# Calculated values for crystals of space group P2/m that contain phosphorus: formation energy, lattice parameter c and mean nearest-neighbour distance

Collected below are the formation energy, lattice parameter c and mean nearest-neighbour distance of 10 crystals of space group P2/m that contain phosphorus, obtained from r2SCAN calculations carried out with VASP 6.6.1. The mean atomic mass is not a calculated result. It follows directly from the chemical formula.

```
crystal       formation energy (eV/atom)  mean atomic mass (u)   c (Å)  mean nearest-neighbour distance (Å)
Y4Sb2AsP                          -1.605                    88  7.3818                                2.944
SnPbPBr                           -0.399                   109  7.8600                                2.931
Sn2Pb2P2BrCl                      -0.427                   104  7.7691                                2.915
Lu4Sb2AsP                         -1.447                   131  7.2196                                2.872
Sc4Sb2AsP                         -1.361                    66  7.0076                                2.767
Y2Sc2AlInP6                       -1.145                    50  9.4003                                2.698
Ti4Sb2AsP                         -0.817                    68  6.7148                                2.550
ZrPtP2Cl2                         -0.600                    70  6.1536                                2.385
HfPtP2Cl2                         -0.578                    84  6.1165                                2.374
TiPtP2Cl2                         -0.476                    63  6.1826                                2.303
```

Within this set, Y2Sc2AlInP6 shows the largest lattice parameter c and HfPtP2Cl2 the smallest. A larger lattice parameter c generally goes along with a larger mean nearest-neighbour distance in this table. Counter to this trend, the lattice parameter c of Y2Sc2AlInP6 (9.4003 Å) is larger than that of Y4Sb2AsP (7.3818 Å), and yet the mean nearest-neighbour distance of Y2Sc2AlInP6 (2.698 Å) is smaller than that of Y4Sb2AsP (2.944 Å). Down the group, the lattice parameter c declines without interruption: TiPtP2Cl2 6.1826 Å, ZrPtP2Cl2 6.1536 Å, HfPtP2Cl2 6.1165 Å.